# Densities of states near the Fermi level of crystals of two elements from calculation

Using GPAW with SCAN, we calculated the densities of states near the Fermi level of 15 crystals of two elements, and the results are collected in the table. Structures used here were relaxed beforehand with PBEsol. Values of mean atomic mass follow from the formula alone.

```
crystal               mean atomic mass (u)  DOS within 0.2 eV of the Fermi level (states/eV per atom)
NiGe (Pnma)                           65.7                                                      0.282
Nb3W (Pmma)                          115.6                                                      1.019
IrO2 (rutile)                         74.7                                                      0.470
TiC (rock salt)                       29.9                                                      0.127
LiPt3 (Cu3Au type)                   148.0                                                      0.500
TaW (Cmm2)                           182.4                                                      0.697
ZnAu (CsCl type)                     131.2                                                      0.225
WMo (Cmme)                           139.9                                                      0.488
TaSn (P6_3mc)                        149.8                                                      0.799
Mg2Pt (antifluorite)                  81.2                                                      0.277
FeB4 (Pnnm)                           19.8                                                      0.273
Ni3S2 (R32)                           48.0                                                      0.379
IrRu (WC type)                       146.6                                                      0.812
Al3S2 (R32)                           29.0                                                      0.342
WMo3 (Pmma)                          117.9                                                      0.495
```

At 1.019 states/eV per atom, the density of states near the Fermi level of Nb3W is the highest listed. TiC sits at the other end with 0.127 states/eV per atom. As a rule, though not always, the entries with a higher mean atomic mass also show a higher density of states near the Fermi level. Consider ZnAu and Ni3S2. Although the mean atomic mass of ZnAu is higher (131.2 u against 48.0 u), its density of states near the Fermi level is lower: 0.225 states/eV per atom against 0.379 states/eV per atom. LiPt3 is another exception: its mean atomic mass is higher than that of Nb3W (148.0 u vs. 115.6 u), yet its density of states near the Fermi level is lower (0.500 states/eV per atom vs. 1.019 states/eV per atom). Of the entries, 4 contain tungsten. Their mean density of states near the Fermi level is 0.675 states/eV per atom, against 0.408 states/eV per atom for the remainder. Nb3W and WMo3 have nearly the same mean atomic mass (115.6 u and 117.9 u) but clearly different density of states near the Fermi level: 1.019 states/eV per atom against 0.495 states/eV per atom.